# Single layers: calculated electron affinity and band gap

Here we give the electron affinity and band gap for 6 single layers. These are calculated values, obtained with PBE in CP2K 2026.2. The atomic positions and cell shapes had already been relaxed with LDA, not with the method used for these calculations.

| crystal | electron affinity (eV) | band gap (eV) |
|---|---|---|
| Sb2Te3 | 3.897 | 0.8 |
| SnSeS | 5.165 | 1.0 |
| Zr2Se3S | 5.214 | 0.4 |
| ZrHf4S10 | 5.219 | 1.2 |
| ZrSeS | 5.237 | 0.6 |
| Sn2Se3S | 5.274 | 0.8 |

Knowing the electron affinity of a crystal in this set tells us little about its band gap. Compare SnSeS (electron affinity 5.165 eV, band gap 1.0 eV) with Zr2Se3S (electron affinity 5.214 eV, band gap 0.4 eV). The electron affinity nearly agrees, while the band gap does not. Sn2Se3S has the largest electron affinity in the set, at 5.274 eV, while the smallest electron affinity belongs to Sb2Te3, at 3.897 eV.